Below are the lattice parameter c, transverse speed of sound and mean nearest-neighbour distance of 12 crystals of the NiAs type. All values come from PET-MAD-S 1.6 calculations run in UPET.

| crystal | c (Å) | transverse speed of sound (km/s) | mean nearest-neighbour distance (Å) |
|---|---|---|---|
| InAs | 6.81 | 1.44 | 2.8579 |
| ThBi | 7.74 | 1.59 | 3.2841 |
| NaBr | 7.47 | 1.77 | 3.0105 |
| AlAs | 6.00 | 2.49 | 2.6314 |
| SiGe | 5.98 | 2.63 | 2.6082 |
| HfC | 5.77 | 3.11 | 2.3691 |
| AlP | 5.73 | 3.78 | 2.5218 |
| YN | 5.98 | 3.96 | 2.4691 |
| NbP | 6.69 | 4.17 | 2.5426 |
| NbC | 5.53 | 4.41 | 2.2569 |
| AlN | 4.86 | 6.83 | 2.0322 |
| SiC | 4.76 | 6.92 | 2.0271 |

Of the crystals in the table, SiC has the highest transverse speed of sound, at 6.92 km/s, and InAs has the lowest transverse speed of sound, at 1.44 km/s. In general, a larger mean nearest-neighbour distance goes with a lower transverse speed of sound in this table. NbP is an exception to this: its mean nearest-neighbour distance is larger than that of HfC (2.5426 Å against 2.3691 Å), yet its transverse speed of sound is higher (4.17 km/s against 3.11 km/s). The transverse speed of sound decreases monotonically along the group series AlN 6.83 km/s, AlP 3.78 km/s, AlAs 2.49 km/s.